We calculated the shear modulus and Debye temperature of 9 crystals that contain caesium with PET-MAD-S 1.6, using UPET, and collect the results in the table below.

| crystal | shear modulus (GPa) | elastic Debye temperature (K) |
|---|---|---|
| Cs3HBr2 (P-6m2) | 4 | 102.6 |
| Cs4Au4I3Br9 (Amm2) | 5 | 99.0 |
| Cs2TeICl5 (I4mm) | 6 | 129.1 |
| CsPbI3 (P4/mbm) | 7 | 105.9 |
| Cs2PtClF5 (I4mm) | 8 | 149.5 |
| CsPbBr3 (cubic perovskite) | 8 | 129.3 |
| CsHg4As3 (P4/mmm) | 10 | 116.1 |
| Cs2Pd2PtS4 (Fmmm) | 10 | 153.1 |
| Cs2Pt3S4 (Fmmm) | 11 | 142.7 |

Among the crystals considered, Cs2Pt3S4 has the highest shear modulus (11 GPa), whereas Cs3HBr2 has the lowest shear modulus (4 GPa). In general, the shear modulus increases with the Debye temperature, so that a higher Debye temperature mostly goes along with a higher shear modulus. This trend is not without exceptions. Cs2PtClF5 has a higher Debye temperature than CsHg4As3 (149.5 K against 116.1 K), yet its shear modulus is lower (8 GPa against 10 GPa). Averaged over the 3 crystals that contain bromine, the shear modulus is 6 GPa, against 9 GPa for the others.